Density, volume per atom and maximum zone-centre phonon frequency without LO shift of crystals of space group P3m1

GPAW calculations with PBEsol give the density, volume per atom and maximum zone-centre phonon frequency without LO shift of the 13 crystals of space group P3m1 listed here.

| crystal | density (g/cm³) | volume per atom (Å³) | max. phonon at Γ, no LO shift (cm⁻¹) |
|---|---|---|---|
| VGaC2 | 5.10 | 11.788 | 693 |
| CdGeN2 | 6.60 | 13.395 | 833 |
| ZnCuS2 | 4.43 | 18.090 | 328 |
| GaBSbAs | 5.92 | 19.429 | 716 |
| Zn4SeS3 | 4.54 | 19.953 | 336 |
| AlBSbAs | 4.77 | 20.406 | 543 |
| Ge3TeSeS | 5.68 | 22.229 | 217 |
| Ga3AlAs4 | 4.84 | 23.000 | 364 |
| CdHg2S3 | 6.67 | 25.282 | 285 |
| Ge3Sn | 5.44 | 25.705 | 269 |
| AlCuTe2 | 5.32 | 26.996 | 347 |
| HgPbSe2 | 7.05 | 33.324 | 170 |
| Cd2PbTe3 | 6.02 | 37.462 | 149 |

Among these crystals, CdGeN2 shows the highest maximum zone-centre phonon frequency without LO shift and Cd2PbTe3 the lowest, with 833 cm⁻¹ and 149 cm⁻¹. A higher maximum zone-centre phonon frequency without LO shift tends to go with a smaller volume per atom. AlCuTe2 and Ge3TeSeS run against this trend. The maximum zone-centre phonon frequency without LO shift of AlCuTe2 is higher (347 cm⁻¹ against 217 cm⁻¹), but its volume per atom is larger (26.996 Å³ against 22.229 Å³). Likewise, the higher maximum zone-centre phonon frequency without LO shift of AlBSbAs relative to ZnCuS2 (543 cm⁻¹ vs. 328 cm⁻¹) coincides with a larger volume per atom (20.406 Å³ vs. 18.090 Å³). Averaged over the 3 crystals that contain gallium, the maximum zone-centre phonon frequency without LO shift is 591 cm⁻¹. The remaining crystals average 348 cm⁻¹.